So we have 11 films with (100) faces that contain arsenic. For each, the table shows the density of states near the Fermi level, band gap and mean nearest-neighbour distance, calculated with PBEsol. The code was VASP 6.6.1.

| crystal | crystal structure | film | DOS within 0.2 eV of the Fermi level (states/eV per atom) | band gap (eV) | mean nearest-neighbour distance (Å) |
|---|---|---|---|---|---|
| MoAs2(100) | C2/m | 7.9 Å | 0.6 | 0.00 | 2.5497 |
| MnCoAs(100) | Pmm2 | 12.4 Å | 0.8 | 0.00 | 2.3366 |
| Ti2AlPt2As(100) | Pmn2_1 | 7.7 Å | 0.9 | 0.00 | 2.4895 |
| Cr2SbAs(100) | Pmn2_1 | 3.6 Å | 0.5 | 0.00 | 2.4590 |
| In5Sb3As2(100) | – | 14 Å, As at the surface | 0.4 | 0.00 | 2.8547 |
| Ru2AsP(100) | Pmn2_1 | 6.4 Å | 0.8 | 0.00 | 2.3149 |
| TaSiAs(100) | P4/nmm | 10.4 Å | 0.4 | 0.00 | 2.5670 |
| Ga2InSb2As(100) | I-4m2 | 8.3 Å | 0.5 | 0.00 | 2.7745 |
| SrMnCuAs2(100) | I-4m2 | 6.0 Å | 0.6 | 0.00 | 2.5338 |
| SrPd2As2(100) | P4/nmm | 4.4 Å | 0.7 | 0.00 | 2.5853 |
| BaNi2As2(100) | I4/mmm | 6.1 Å | 0.7 | 0.00 | 2.4900 |

Which crystal has the largest mean nearest-neighbour distance? That's In5Sb3As2(100), at 2.8547 Å. The smallest belongs to Ru2AsP(100), at 2.3149 Å. The mean nearest-neighbour distance and the density of states near the Fermi level mostly pull in opposite directions. The crystals with the larger mean nearest-neighbour distance tend to have the lower density of states near the Fermi level. The trend isn't perfect. Compare SrPd2As2(100) with Cr2SbAs(100). Mean nearest-neighbour distance: 2.5853 Å and 2.4590 Å. Density of states near the Fermi level: 0.7 states/eV per atom and 0.5 states/eV per atom. So SrPd2As2(100) has the larger mean nearest-neighbour distance, but its density of states near the Fermi level is higher. Another exception is Ga2InSb2As(100) and TaSiAs(100). Of the two, Ga2InSb2As(100) has the larger mean nearest-neighbour distance, 2.7745 Å to 2.5670 Å. Yet the density of states near the Fermi level of Ga2InSb2As(100) is higher, 0.5 states/eV per atom to 0.4 states/eV per atom. Compare TaSiAs(100) and SrPd2As2(100). The mean nearest-neighbour distance is almost the same, 2.5670 Å and 2.5853 Å. The density of states near the Fermi level isn't: 0.4 states/eV per atom against 0.7 states/eV per atom.